# Calculated electron affinity and band gap for films that contain oxygen

For 11 films that contain oxygen, electron affinity and band gap were calculated with HSE03 using the unnamed plane-wave code. The results are tabulated below. The underlying structures come from a prior relaxation with PBE.

```
crystal          crystal structure                    film  electron affinity (eV)  band gap (eV)
Ba2MnO3(001)                  C2/c                  19.0 Å                     1.3          1.700
SrTiO3(100)                 I4/mcm                   5.6 Å                     1.9          4.397
SrZn2CdO4(110)                   –  9 Å, Sr at the surface                     2.0          0.901
ScTaO4(010)                   C2/c                  16.2 Å                     2.6          4.891
V2Tl4O7(10-10)               P-3m1                  15.8 Å                     2.8          3.361
Sr2ZrSnO6(100)              P4/mbm                   8.7 Å                     3.3          3.463
TiNiO3(10-11)                  R-3                   8.4 Å                     3.7          3.299
MgZn3O4(11-20)                R-3m                   6.1 Å                     4.0          1.740
ZnAlInO4(11-20)                R3m                   4.9 Å                     4.0          2.415
CO2(101)                  P4_12_12                   9.9 Å                     4.2          6.367
TiWO5(100)                  Pmn2_1                   7.6 Å                     4.6          3.323
```

Of the crystals listed, CO2(101) has the largest band gap (6.367 eV) and SrZn2CdO4(110) the smallest band gap (0.901 eV). In this set, the band gap does not follow the electron affinity in any clear way.